Listed below are 13 crystals that contain oxygen together with their formation energy, band gap and mean nearest-neighbour distance. These values were obtained from calculations with LDA performed in SIESTA. The mean atomic mass given in the table was not a result of the calculations but followed directly from the chemical formula.

```
crystal        structure  mean atomic mass (u)  formation energy (eV/atom)  band gap (eV)  mean nearest-neighbour distance (Å)
Sc2GaInO6          P-6m2                 37.04                       -2.95          2.422                               2.0169
MgZn2GaInO6           Pm                 39.60                       -2.16          1.073                               1.9501
Sr2TiIrO6         P4/mmm                 51.13                       -2.94          0.000                               2.0871
Ca3Ga2Cl2O5       I4/mmm                 34.21                       -2.80          2.836                               2.1843
Sr3Ti2PbO9        P4/mmm                 47.32                       -3.15          0.893                               2.1069
MgZn2CdSn2O8        C2/m                 45.21                       -1.88          0.476                               2.0211
ZrSi4Sn3S2O14         Pm                 35.33                       -2.31          0.869                               1.7388
InAg5PO6            P312                 60.09                       -1.03          0.000                               1.9708
Mg2AlGa3O8          R-3m                 29.48                       -2.82          3.590                               1.9428
CuSn7O8             I4mm                 63.91                       -1.42          0.000                               2.1741
BeGa2O4           P2_1/m                 30.35                       -2.36          2.828                               1.7245
Sc2Si2O7            C2/m                 23.46                       -3.57          4.438                               1.7038
SnPbCO              P3m1                 88.48                        0.03          0.000                               2.2062
```

In most cases, a higher mean atomic mass was accompanied by a smaller band gap. An exception to this tendency was MgZn2GaInO6: its mean atomic mass was higher than that of ZrSi4Sn3S2O14 (39.60 u against 35.33 u), yet its band gap was larger (1.073 eV against 0.869 eV). The 5 crystals that contain gallium had a mean band gap of 2.550 eV, against 0.835 eV for the others.

Band gaps calculated with LDA are usually smaller than measured ones. Calculations of this kind did not establish whether all of these crystals could be made, and some of them existed only on paper.